## Crystals that contain tin: formation energy, effective electron mass and volume per atom from calculation

Using r2SCAN as implemented in VASP, we computed the formation energy, effective electron mass and volume per atom of 7 crystals that contain tin, and the table shows them side by side.

```
crystal    structure  formation energy (eV/atom)  electron mass (mₑ)  volume per atom (Å³)
ZrSnS4         P-4m2                      -1.121               0.442                23.794
TiSn3O8         P3m1                      -1.828               0.537                27.674
ZnSnO2          Pmmn                      -1.182               0.197                14.223
NaScSn2O6     P4/mmm                      -2.040               0.361                12.587
TiSnS4           I-4                      -0.834               0.683                26.854
HfSnO4          Pnc2                      -2.881               0.447                12.024
Ca2SnPbO6      Fm-3m                      -2.009               0.163                13.876
```

Across the table, volumes per atom run from 12.024 Å³ for HfSnO4 to 27.674 Å³ for TiSn3O8. Sorting the table by formation energy reveals a broad trend: crystals with a higher formation energy mostly have a larger volume per atom too. One pair that goes against it is ZrSnS4 and TiSn3O8. Although ZrSnS4 has the higher formation energy, -1.121 eV/atom compared with -1.828 eV/atom, its volume per atom of 23.794 Å³ is smaller than the 27.674 Å³ of TiSn3O8.